# The maximum shift of a host atom, outward shift of the neighbours and defect formation energy of point defects in crystals that contain aluminium

The table below lists the maximum shift of a host atom, outward shift of the neighbours and defect formation energy of 10 point defects in crystals that contain aluminium. I calculated all values with PET-MAD-S 1.6 in UPET.

\begin{tabular}{lrrrrr}
\hline
crystal & crystal structure & defect & max. shift of a host atom (Å) & mean outward shift of neighbours (Å) & defect formation energy (eV) \\
\hline
Ti2AlN & P6\_3/mmc & N vacancy, cell of 31 atoms & 0.06 & 0.054 & 5.1 \\
Al2S3 & R-3c & S vacancy, cell of 39 atoms & 0.68 & -0.212 & 4.1 \\
Al2Ga4Sb3P3 & P-4m2 & P vacancy (next to 2 Al and 2 Ga), cell of 23 atoms & 1.09 & -0.087 & 3.2 \\
TiTaAl4 & Amm2 & Ti vacancy, cell of 35 atoms & 0.06 & -0.033 & 2.1 \\
Sc3Al2N5 & C2/m & Al-on-Sc antisite (site 1 of 2), cell of 30 atoms & 0.10 & -0.088 & 1.7 \\
AlRe2B2 & Cmmm & Al vacancy, cell of 24 atoms & 0.06 & -0.009 & 1.1 \\
Al7Si & P4/mmm & Al vacancy (site 1 of 3), cell of 31 atoms & 0.06 & -0.058 & 0.7 \\
AlGa & C2/m & Al vacancy, cell of 35 atoms & 0.14 & -0.061 & 0.1 \\
Al6Ag & C2/m & Ag-on-Al antisite (next to 2 Ag and 10 Al), cell of 28 atoms & 0.04 & 0.007 & 0.0 \\
Al2Ga2PN3 & P3m1 & N-on-P antisite, cell of 32 atoms & 0.18 & -0.117 & -2.3 \\
\hline
\end{tabular}

I see a general tendency for the maximum shift of a host atom to be smaller when the outward shift of the neighbours is larger. It is a tendency, not a law. The P vacancy in Al2Ga4Sb3P3 and the N-on-P antisite in Al2Ga2PN3 break the pattern. With −0.087 Å, the P vacancy in Al2Ga4Sb3P3 has the larger outward shift of the neighbours (against −0.117 Å for the N-on-P antisite in Al2Ga2PN3), while its maximum shift of a host atom of 1.09 Å is larger than the 0.18 Å of the N-on-P antisite in Al2Ga2PN3. Nearly equal outward shifts of the neighbours need not mean similar maximum shifts of a host atom. The P vacancy in Al2Ga4Sb3P3 has −0.087 Å and 1.09 Å, the Al-on-Sc antisite in Sc3Al2N5 has −0.088 Å and 0.10 Å.